## Calculated density and mean nearest-neighbour distance of crystals that contain germanium

We calculated the density and mean nearest-neighbour distance of 11 crystals that contain germanium. The method was MACE-MPA-0+D3(BJ), and the program was MACE. The results are in the table. The mean atomic mass was not a result of the calculations. It followed from the formula.

| crystal | structure | mean atomic mass (u) | density (g/cm³) | mean nearest-neighbour distance (Å) |
|---|---|---|---|---|
| Li8GeO6 | P6_3cm | 14.9 | 2.7 | 1.89 |
| SiGeO4 | Pmn2_1 | 27.5 | 5.2 | 1.82 |
| MgGeN2 | P3m1 | 31.2 | 4.3 | 1.88 |
| Mg4SiGe | P4/mmm | 33.0 | 2.7 | 2.71 |
| Na2GeS3 | Cmc2_1 | 35.8 | 2.4 | 2.39 |
| SiGeSnN4 | Pm | 39.4 | 5.2 | 1.85 |
| ZrSi2GeSn2N8 | Pm | 40.7 | 5.0 | 1.84 |
| ZrHfSiGeO8 | I-4m2 | 41.5 | 6.0 | 1.77 |
| Be2SiGeAs3P | P1 | 46.8 | 4.2 | 2.21 |
| Hf2SiGeO8 | P-4m2 | 48.8 | 3.3 | 1.73 |
| MgAg2GeS4 | I-42m | 55.1 | 4.1 | 2.34 |

The mean nearest-neighbour distance was largest for Mg4SiGe (2.71 Å) and smallest for Hf2SiGeO8 (1.73 Å). We saw a tendency in the table. Where the density was higher, the mean nearest-neighbour distance was mostly smaller. Compare SiGeSnN4 with Hf2SiGeO8. The density of SiGeSnN4 was 5.2 g/cm³, that of Hf2SiGeO8 was 3.3 g/cm³. The mean nearest-neighbour distance came to 1.85 Å and 1.73 Å. So the mean nearest-neighbour distance of SiGeSnN4 was larger, against the tendency.